**Crystals that contain boron: density, formation energy and mean nearest-neighbour distance**

The table lists the density, formation energy and mean nearest-neighbour distance of 6 crystals that contain boron, all calculated with PBEsol in VASP.

```
crystal    structure  density (g/cm³)  formation energy (eV/atom)  mean nearest-neighbour distance (Å)
In3BP4          Pmmm              5.3                        0.44                                2.530
Mo5SiB2       I4/mcm              8.9                       −0.46                                2.290
NaAgB2Se4       I422              5.4                       −0.22                                2.256
MgHfB4          Pmmm              7.1                       −0.57                                2.017
La4B2NO4          Cm              7.0                       −2.31                                1.932
SrTi2B2O7        R32              2.8                       −2.69                                1.585
```

On the whole, the mean nearest-neighbour distance is larger where the formation energy is higher, although the rule is not strict. One exception is NaAgB2Se4, which has a higher formation energy than Mo5SiB2 (−0.22 eV/atom against −0.46 eV/atom) but a smaller mean nearest-neighbour distance (2.256 Å against 2.290 Å). Of the crystals in the table, In3BP4 has the largest mean nearest-neighbour distance, at 2.530 Å, while SrTi2B2O7 has the smallest, at 1.585 Å.